Computed effective hole mass, effective electron mass and band gap for crystals that contain arsenic

Listed below are the effective hole mass, effective electron mass and band gap of 16 crystals that contain arsenic. All values were calculated with PBEsol in the unnamed plane-wave code.

| crystal | hole mass (mₑ) | electron mass (mₑ) | band gap (eV) |
|---|---|---|---|
| ScAlAsN (P3m1) | 0.300 | 0.848 | 0.8 |
| MgAl4As4Se (R3m) | 0.309 | 0.338 | 1.3 |
| Al3In2As3P2 (Imm2) | 0.367 | 0.331 | 0.9 |
| Al5Sb2As3 (Imm2) | 0.309 | 0.328 | 0.7 |
| Rb4CdAsP (R3m) | 1.821 | 0.243 | 0.6 |
| MgZnAsF (P3m1) | 0.688 | 0.221 | 0.5 |
| Al6Sb3As2P (P31m) | 0.244 | 0.123 | 0.3 |
| Al3AgAs2Se2 (P-4m2) | 0.304 | 0.121 | 1.0 |
| AlGaAsP (Pc) | 0.247 | 0.114 | 1.1 |
| Al4GaAs5 (R3m) | 0.195 | 0.095 | 1.2 |
| Al3InSb2As2 (C2) | 0.162 | 0.081 | 1.0 |
| AlIn3AsP3 (Cm) | 0.162 | 0.073 | 0.9 |
| AlGaInAs2P (Cc) | 0.147 | 0.066 | 0.9 |
| Al2Ga2Sb3As (Cm) | 0.100 | 0.049 | 0.3 |
| Al2In3As5 (Imm2) | 0.082 | 0.036 | 0.4 |
| AlIn5As3P3 (Pm) | 0.083 | 0.035 | 0.4 |

- Among these crystals, Rb4CdAsP has the largest effective hole mass, at 1.821 mₑ, and Al2In3As5 the smallest effective hole mass, at 0.082 mₑ.
- As a tendency, a larger effective hole mass is found together with a larger effective electron mass.
- Against this tendency, ScAlAsN has a larger effective electron mass than MgZnAsF (0.848 mₑ and 0.221 mₑ) and still a smaller effective hole mass (0.300 mₑ and 0.688 mₑ).

With PBEsol, band gaps usually come out smaller than in measurements. Calculations of this kind do not establish that each of these crystals can be prepared, and some are purely hypothetical.